All outward shift of the neighbours and maximum shift of a host atom values in the following table come from PBEsol calculations in VASP. The table covers 8 point defects in crystals that contain tellurium.

| crystal | crystal structure | defect | mean outward shift of neighbours (Å) | max. shift of a host atom (Å) |
|---|---|---|---|---|
| AgAuTe4 | P2/c | Ag-on-Au antisite, cell of 24 atoms | 0.048 | 0.1 |
| PdPtTeS | Pmm2 | Te vacancy, cell of 31 atoms | -0.051 | 0.2 |
| CdPbTe2 | Cm | Cd vacancy (site 3 of 3), cell of 23 atoms | 0.016 | 0.2 |
| CdHg2Te3 | P3m1 | Cd vacancy, cell of 23 atoms | -0.260 | 0.3 |
| PtSnTe4 | P2/m | Te vacancy (next to 1 Pt and 2 Sn), cell of 23 atoms | 0.031 | 0.3 |
| PtTe | R-3m | Pt vacancy, cell of 27 atoms | -0.326 | 0.4 |
| GeSb2Te4 | – | Sb vacancy (site 1 of 2), sheet, cell of 27 atoms | -0.114 | 0.5 |
| CaMgTe2 | P3m1 | Ca vacancy, +1.2% biaxial strain in the (0001) plane, cell of 35 atoms | -0.435 | 1.0 |

Of all entries, the Ca vacancy in CaMgTe2 has the largest maximum shift of a host atom, at 1.0 Å, and the Ag-on-Au antisite in AgAuTe4 the smallest, at 0.1 Å. On the whole, outward shift of the neighbours falls as maximum shift of a host atom rises in this table, though not in every case. There are exceptions, such as the Te vacancy in PtSnTe4 and the Te vacancy in PdPtTeS: the Te vacancy in PtSnTe4 has the larger maximum shift of a host atom (0.3 Å against 0.2 Å), yet its outward shift of the neighbours is larger (0.031 Å against -0.051 Å).